I've put the effective electron mass and mean nearest-neighbour distance of 9 crystals that contain hafnium into the table below. The figures come from PBE calculations run in CP2K.

```
crystal             electron mass (mₑ)  mean nearest-neighbour distance (Å)
HfGe2SnO8 (Cmmm)                   0.2                               1.9646
NaLi7HfO6 (P1)                     0.6                               1.9516
Zr2HfO6 (C2)                       0.6                               1.9537
Hf5GeN8 (I-4)                      0.7                               1.9753
Sr2HfTiO6 (P4/mmm)                 0.7                               2.1633
BaSrHfTiO6 (Pmm2)                  0.7                               2.1367
HfSi2GeO8 (P3)                     0.7                               1.6642
Zr2HfSnO8 (C222)                   1.0                               2.0750
Hf2TiSiO8 (I-4m2)                  1.7                               1.7902
```

Sr2HfTiO6 has the largest mean nearest-neighbour distance in the table, at 2.1633 Å, and HfSi2GeO8 the smallest, at 1.6642 Å. The effective electron mass does not follow the mean nearest-neighbour distance in any clear way in this set.